The table below covers 9 crystals that contain caesium. Its columns give the elastic constant C13 and bulk modulus. None of these values was measured. They come from PET-OMat-S calculations in UPET.

```
crystal     structure  C13 (GPa)  bulk modulus (GPa)
CsYHf2O6       P4/mmm       82.4               160.6
CsYCr2O6       P4/mmm       81.1               136.5
Cs2BaTiS4       P-3m1       17.8                28.5
CsRb2Ga9        I-4m2       16.3                28.8
CsKAu2         P4/mmm        9.9                12.4
Cs2GePbCl6     P4/mmm        9.8                23.3
Cs2SnPbCl6     P4/mmm        8.9                22.1
Cs2HfPCl        P-6m2        8.5                27.0
CsLiBrCl       P4/nmm        5.8                15.2
```

In most cases a higher bulk modulus goes with a higher elastic constant C13. Compare Cs2HfPCl with CsKAu2. The bulk modulus is 27.0 GPa for Cs2HfPCl and 12.4 GPa for CsKAu2. By the tendency, you would expect the opposite of what we find: the elastic constant C13 of Cs2HfPCl is lower, 8.5 GPa against 9.9 GPa. CsYHf2O6 has the highest elastic constant C13 in the table, at 82.4 GPa. CsLiBrCl has the lowest elastic constant C13, at 5.8 GPa. The mean elastic constant C13 is 8.2 GPa for the 4 crystals that contain chlorine. It is 41.5 GPa for all the others.